# Computed defect formation energy, maximum shift of a host atom and outward shift of the neighbours of selected point defects in crystals that contain niobium

Calculations with PBEsol in the unnamed code supplied the defect formation energy, maximum shift of a host atom and outward shift of the neighbours shown below for 10 point defects in crystals that contain niobium.

| crystal | crystal structure | defect | defect formation energy (eV) | max. shift of a host atom (Å) | mean outward shift of neighbours (Å) |
|---|---|---|---|---|---|
| ZrTiNbN3 | Imm2 | Ti-on-Zr antisite, cell of 30 atoms | -0.01 | 0.074 | -0.06 |
| Ta5NbN6 | Pm | N vacancy (site 1 of 6), cell of 23 atoms | 3.53 | 0.091 | -0.01 |
| Nb6AlGa | Pm-3 | Al vacancy, cell of 31 atoms | 4.02 | 0.020 | 0.00 |
| NbW2S6 | – | S vacancy (next to 1 Nb and 2 W), sheet, cell of 26 atoms | 3.22 | 0.084 | 0.04 |
| HfTiNbN3 | Imm2 | Nb-on-Ti antisite, cell of 30 atoms | 1.37 | 0.066 | 0.05 |
| Li2TaNbO6 | R3 | Li-on-Ta antisite, cell of 40 atoms | 13.12 | 0.240 | 0.08 |
| Ti2TaNbRu4 | P4/mmm | Ru-on-Ti antisite (site 2 of 2), cell of 32 atoms | 1.44 | 0.160 | 0.11 |
| TaNb3PN3 | Pm | P-on-N antisite (site 1 of 3), cell of 32 atoms | 1.17 | 0.131 | 0.11 |
| Sr3NbAl2O9 | P-3m1 | Sr-on-Al antisite, cell of 45 atoms | 7.45 | 0.601 | 0.25 |
| Ti3NbO8 | Cmmm | O vacancy (site 3 of 3), cell of 23 atoms | 5.37 | 0.416 | 0.34 |

On the whole, the outward shift of the neighbours is larger where the maximum shift of a host atom is larger. Compared with the Nb-on-Ti antisite in HfTiNbN3, the N vacancy in Ta5NbN6 has the larger maximum shift of a host atom (0.091 Å against 0.066 Å) and yet the smaller outward shift of the neighbours (-0.01 Å against 0.05 Å). A mean maximum shift of a host atom of 0.419 Å is found for the 3 crystals that contain oxygen, and one of 0.089 Å for the remainder. No crystal in the table exceeds the maximum shift of a host atom of the Sr-on-Al antisite in Sr3NbAl2O9, which is 0.601 Å, and none falls below that of the Al vacancy in Nb6AlGa, which is 0.020 Å. The defects are neutral, and their energies are for atoms exchanged with the pure elements.